**Effective hole mass and density of crystals of four elements**

Calculated values of the effective hole mass and density follow for 14 crystals of four elements. The method is r2SCAN, and the program is VASP.

```
crystal            hole mass (mₑ)  density (g/cm³)
MgHfAl2O6 (R32)               0.8             6.29
Cs3P2Br7Cl2 (Cm)              1.2             3.84
Sc2GeTe3Se (Imm2)             0.4             5.28
LiGaSiO4 (C2/m)               1.7             4.26
LiSn2BiO6 (R3)                1.8             7.24
TiSnPb2O6 (Pmm2)              0.6             8.57
Zn2Al3InO8 (R-3m)             1.8             5.26
AlGa2InO6 (R3)                1.6             6.23
YTiAl2O6 (R3)                 7.0             4.63
HfPt2SnS8 (C2/c)              0.9             6.03
Ca2ZrHfO6 (R3m)               1.5             5.32
ScAu2BiO4 (P-3m1)             1.4             9.25
ZnAlGaS4 (I-4)                0.6             3.30
LaLuAl2O6 (Fm-3m)             0.8             7.46
```

For these crystals, the density gives no clear indication of the effective hole mass. In the table, ScAu2BiO4 has the highest density, at 9.25 g/cm³, and ZnAlGaS4 has the lowest density, at 3.30 g/cm³.